Below are 14 crystals that contain oxygen with their elastic constant C33, transverse speed of sound and Young's modulus. Each value was calculated in LAMMPS with rigid-ion Morse.

\begin{tabular}{lrrrr}
\hline
crystal & structure & C33 (GPa) & transverse speed of sound (km/s) & Young's modulus (GPa) \\
\hline
Al2O3 & R-3c & 501.94 & 5.8 & 348 \\
SnO2 & rutile & 421.57 & 4.1 & 296 \\
SiSn3O8 & R-3 & 468.04 & 4.0 & 292 \\
BaSrGe2O6 & P4/mmm & 258.56 & 3.9 & 258 \\
Ba4Zr3SnO12 & P4/mmm & 343.38 & 4.0 & 255 \\
CaZr2ZnO6 & P4/mmm & 428.68 & 4.6 & 244 \\
Ba2CaTi3O9 & P-3m1 & 331.77 & 4.1 & 228 \\
MgSiO3 & R32 & 457.03 & 4.5 & 202 \\
SiGeSn2O8 & I-4m2 & 319.63 & 3.6 & 200 \\
ZrO2 & I4\_1/amd & 227.96 & 3.8 & 186 \\
Mg2GeO4 & P-3m1 & 308.12 & 3.5 & 125 \\
BaSnO3 & R-3 & 146.57 & 2.7 & 115 \\
Sr3TiO5 & I4/mcm & 110.35 & 2.8 & 89 \\
Mg3Al2O6 & R3m & 292.80 & 3.1 & 88 \\
\hline
\end{tabular}

The Young's modulus is highest for Al2O3 and lowest for Mg3Al2O6. The values are 348 GPa and 88 GPa. Sorting by transverse speed of sound roughly sorts by Young's modulus too. Crystals with a higher transverse speed of sound mostly have a higher Young's modulus.

One exception is MgSiO3. It has a higher transverse speed of sound than BaSrGe2O6 (4.5 km/s against 3.9 km/s), but its Young's modulus is lower (202 GPa against 258 GPa). 3 crystals in the table contain magnesium. Their mean Young's modulus is 138 GPa, against 228 GPa for the rest.